Computed volume per atom and maximum zone-centre phonon frequency without LO shift for a set of crystals that contain niobium

Listed below are 9 crystals that contain niobium and their volume per atom and maximum zone-centre phonon frequency without LO shift, each computed in MACE with MACE-MPA-0.

| crystal | volume per atom (Å³) | max. phonon at Γ, no LO shift (cm⁻¹) |
|---|---|---|
| Mg2ScNbO6 (P4/mmm) | 12.9 | 795.6 |
| TaNbAl2O8 (C2/m) | 10.7 | 791.3 |
| HfNbNO3 (P2_1) | 11.6 | 708.9 |
| TiTaNb2C4 (P3m1) | 12.9 | 589.4 |
| TiNb4N5 (I4/mmm) | 10.7 | 546.3 |
| TaNbCS (Imm2) | 13.6 | 386.3 |
| TaNb2Al9 (Immm) | 15.4 | 370.7 |
| HfTaNbSi6 (P2) | 15.1 | 367.0 |
| NbW2Mo3 (C2/m) | 16.2 | 251.5 |

Averaged over the 3 crystals that contain oxygen, the volume per atom is 11.7 Å³. For the remaining crystals the mean is 14.0 Å³. When the crystals are compared in pairs, the one with the larger volume per atom usually has the lower maximum zone-centre phonon frequency without LO shift. A counterexample is Mg2ScNbO6, whose volume per atom (12.9 Å³) is larger than that of TiNb4N5 (10.7 Å³) but whose maximum zone-centre phonon frequency without LO shift (795.6 cm⁻¹) is higher than the value for TiNb4N5 (546.3 cm⁻¹).